For 18 point defects in crystals that contain oxygen we now have defect formation energy and outward shift of the neighbours, calculated at the PBEsol level in the unnamed code. They are all in the table.

| crystal | crystal structure | defect | defect formation energy (eV) | mean outward shift of neighbours (Å) |
|---|---|---|---|---|
| SrTaO3 | cubic perovskite | Sr-on-Ta antisite, cell of 40 atoms | 1.978 | 0.14 |
| Na7Al3O8 | P-1 | Na vacancy (site 7 of 7), cell of 35 atoms | 3.390 | 0.19 |
| Al2GaInO6 | R3 | In-on-Al antisite (site 1 of 2), cell of 40 atoms | 4.708 | 0.16 |
| HfSn3O8 | C222 | Sn vacancy (site 2 of 2), cell of 35 atoms | 12.326 | 0.17 |
| CaFeSeO | Pnma | Fe vacancy, cell of 31 atoms | 0.261 | 0.22 |
| Mg5ZnO6 | Cm | Mg vacancy (site 5 of 5), cell of 35 atoms | 8.154 | 0.18 |
| Cd2SnO4 | Pbam | Sn vacancy, cell of 27 atoms | 11.043 | 0.22 |
| Li4Co3OF8 | Cm | Li vacancy (site 4 of 4), cell of 47 atoms | 3.178 | 0.11 |
| KClO3 | P2_1/m | O vacancy (2-fold site), cell of 39 atoms | 1.205 | -0.05 |
| TiIr2WO8 | Immm | O vacancy (next to 2 Ir and 1 W), cell of 23 atoms | 4.047 | -0.09 |
| YGaO3 | R32 | O vacancy (next to 2 Ga and 2 Y), cell of 39 atoms | 5.543 | -0.10 |
| Mg3MnZn2O6 | P3m1 | Mg vacancy (site 1 of 3), cell of 35 atoms | 5.510 | 0.15 |
| LiTiO2 | R-3m | O vacancy, cell of 27 atoms | 5.831 | 0.05 |
| LaCe2O3 | P-3m1 | Ce vacancy, cell of 23 atoms | 2.845 | 0.10 |
| Mg4ZrHfO8 | C2/m | Hf-on-Mg antisite (6-fold site), cell of 28 atoms | 1.414 | 0.01 |
| Ir3SnO8 | P2/m | Sn-on-Ir antisite (site 2 of 2), cell of 24 atoms | -1.622 | 0.07 |
| ZrTiO4 | P2/c | O vacancy (next to 1 Ti and 2 Zr), cell of 35 atoms | 5.985 | 0.02 |
| MoPbO4 | I4_1/a | Pb vacancy, cell of 23 atoms | 5.191 | 0.23 |

The defect formation energy of the Sn vacancy in HfSn3O8 is highest in the table at 12.326 eV, while that of the Sn-on-Ir antisite in Ir3SnO8 is lowest at -1.622 eV. Sorting by outward shift of the neighbours leaves the defect formation energy column without any clear trend. Mean defect formation energy: 7.249 eV for the 3 crystals that contain tin, 3.949 eV for all others.

Defect energies are for neutral defects, with atoms exchanged with the pure elements.